Crystals that contain gallium, density, Fermi velocity, formation energy and volume per atom

I ran PBEsol calculations in GPAW 26.7.0 for 17 crystals that contain gallium, and the table collects their density, Fermi velocity, formation energy and volume per atom.

```
crystal    structure  density (g/cm³)  mean Fermi velocity (×10⁵ m/s)  formation energy (eV/atom)  volume per atom (Å³)
GaFe2Co      Heusler            8.652                           2.664                      -0.057                11.532
GaFe2Ir      Heusler           12.215                           2.798                       0.004                12.698
GaMo2C           R3m            8.790                           4.594                      -0.202                12.924
GaOs3          Fm-3m           18.878                           2.867                       0.471                14.083
GaIr3     Cu3Au type           19.018                           3.033                      -0.033                14.109
Ga2PtRh       P4/mmm           12.817                           5.505                      -0.617                14.168
Ga2CuPt       P4/mmm           11.653                           7.935                      -0.320                14.181
ScGa2Ru      Heusler            7.874                           5.440                      -0.566                15.050
TiGa3         I4/mmm            6.952                           5.552                      -0.442                15.350
ZrZn2Ga       P4/mmm            7.556                           6.322                      -0.466                16.026
GaCuSn          I4mm            7.780                          11.437                       0.065                17.926
AlGaSbAs        C2/m            6.006                          10.866                      -0.011                20.280
GaSb       CsCl type            7.196                          12.694                       0.097                22.093
GaIn2         I4/mmm            7.283                          11.501                       0.016                22.753
GaPb            C2/m            9.582                          11.349                       0.040                23.995
GaInTe2         R-3m            6.856                           9.418                      -0.261                26.628
Ca2GaPb         Amm2            5.232                           4.390                      -0.531                28.335
```

As a rule, the larger the volume per atom, the higher the Fermi velocity, although the trend is not strict. One exception is Ca2GaPb: its volume per atom is larger than that of Ga2CuPt (28.335 Å³ against 14.181 Å³), yet its Fermi velocity is lower (4.390 ×10⁵ m/s against 7.935 ×10⁵ m/s). GaInTe2 and GaCuSn likewise do not fit. Of the two, GaInTe2 has the larger volume per atom, 26.628 Å³ as opposed to 17.926 Å³, yet I get a Fermi velocity of 9.418 ×10⁵ m/s for GaInTe2, which is lower than the 11.437 ×10⁵ m/s of GaCuSn. GaOs3 and Ga2CuPt have nearly the same volume per atom (14.083 Å³ and 14.181 Å³), but clearly different Fermi velocities (2.867 ×10⁵ m/s and 7.935 ×10⁵ m/s).